We calculate transverse speed of sound and density for 16 crystals of space group I-42d with MACE-MPA-0, running MACE, and list the results below.

```json
[
  {"crystal": "SiO2", "transverse speed of sound (km/s)": 3.782, "density (g/cm³)": 2.1},
  {"crystal": "MgGeN2", "transverse speed of sound (km/s)": 4.304, "density (g/cm³)": 4.3},
  {"crystal": "Cd2GeO4", "transverse speed of sound (km/s)": 1.512, "density (g/cm³)": 5.7},
  {"crystal": "Ga2GeSe", "transverse speed of sound (km/s)": 1.885, "density (g/cm³)": 4.9},
  {"crystal": "GeSe2", "transverse speed of sound (km/s)": 1.585, "density (g/cm³)": 4.4},
  {"crystal": "ZrHf3O8", "transverse speed of sound (km/s)": 2.425, "density (g/cm³)": 7.2},
  {"crystal": "MgSnAs2", "transverse speed of sound (km/s)": 1.947, "density (g/cm³)": 4.3},
  {"crystal": "TiCdN2", "transverse speed of sound (km/s)": 2.915, "density (g/cm³)": 5.5},
  {"crystal": "MgSiAs2", "transverse speed of sound (km/s)": 2.687, "density (g/cm³)": 3.5},
  {"crystal": "InSn3", "transverse speed of sound (km/s)": 1.073, "density (g/cm³)": 6.9},
  {"crystal": "TiZnN2", "transverse speed of sound (km/s)": 3.414, "density (g/cm³)": 4.8},
  {"crystal": "CdZnS2", "transverse speed of sound (km/s)": 2.310, "density (g/cm³)": 4.4},
  {"crystal": "MgCdTe2", "transverse speed of sound (km/s)": 1.613, "density (g/cm³)": 4.6},
  {"crystal": "AgBO2", "transverse speed of sound (km/s)": 3.391, "density (g/cm³)": 6.6},
  {"crystal": "NaGaSe2", "transverse speed of sound (km/s)": 1.470, "density (g/cm³)": 3.8},
  {"crystal": "MgCl2", "transverse speed of sound (km/s)": 1.507, "density (g/cm³)": 1.6}
]
```

The transverse speed of sound and the density vary here without any clear connection.